**Exercise: distance to the site's neighbours and maximum atomic spin moment for a set of boron-doped crystals that contain oxygen**

Consider the following 10 boron-doped crystals that contain oxygen. Their distance to the site's neighbours and maximum atomic spin moment were calculated using VASP at the r2SCAN level, and the results are given in the table.

| crystal | crystal structure | defect | mean distance to neighbours (Å) | max. spin moment of an atom (μB) |
|---|---|---|---|---|
| MgO2 | Pa-3 | B-doped, cell of 48 atoms | 1.26 | 0.14 |
| Mg2SiSnO6 | R3 | B-doped, cell of 40 atoms | 2.18 | 0.22 |
| LiNbO2 | P6_3/mmc | B-doped, cell of 32 atoms | 2.18 | 0.23 |
| Si3GeO8 | C2 | B-doped, cell of 24 atoms | 1.45 | 0.25 |
| SiO2 | P3_121 | B-doped, cell of 27 atoms | 1.46 | 0.26 |
| CaMgC2O6 | R-3 | B-doped, cell of 40 atoms | 1.36 | 0.27 |
| Na2MgC2O6 | R-3 | B-doped, cell of 44 atoms | 1.36 | 0.28 |
| Si2N2O | Cmc2_1 | B-doped, cell of 30 atoms | 1.56 | 0.28 |
| Li2SiO3 | Cmc2_1 | B-doped, cell of 36 atoms | 1.48 | 0.41 |
| Si2GeSnO8 | P1 | B-doped, cell of 24 atoms | 1.46 | 0.51 |

Knowing the maximum atomic spin moment of a crystal in this table tells us little about its distance to the site's neighbours.